Ionisation energy and minimum direct gap of films with (110) faces

Consider the 7 films with (110) faces in the table below, whose ionisation energy and minimum direct gap have been obtained from HSEsol calculations run in VASP. We start from structures that had already been relaxed with r2SCAN.

```
crystal       crystal structure   film  ionisation energy (eV)  minimum direct gap (eV)
GaCuS2(110)               I-42d  7.5 Å                    6.21                     2.63
InCuSe2(110)              I-42d  6.1 Å                    5.91                     1.92
BiVO4(110)             I4_1/amd  7.7 Å                    8.38                     3.35
PbO2(110)                rutile  7.1 Å                    8.80                     1.32
MgSiAs2(110)              I-42d  6.3 Å                    5.53                     0.97
ZnSnSb2(110)              I-42d  6.7 Å                    4.99                     0.73
CdSiBi2(110)              I-42d  4.6 Å                    4.94                     0.82
```

The minimum direct gap and the ionisation energy tend to rise together: where the minimum direct gap is larger, the ionisation energy is usually higher too. One exception is GaCuS2(110) compared with PbO2(110). Its minimum direct gap of 2.63 eV exceeds the 1.32 eV of PbO2(110), while its ionisation energy of 6.21 eV is lower than the 8.80 eV of PbO2(110). Of all the crystals in the table, PbO2(110) has the highest ionisation energy, 8.80 eV, and CdSiBi2(110) the lowest, 4.94 eV.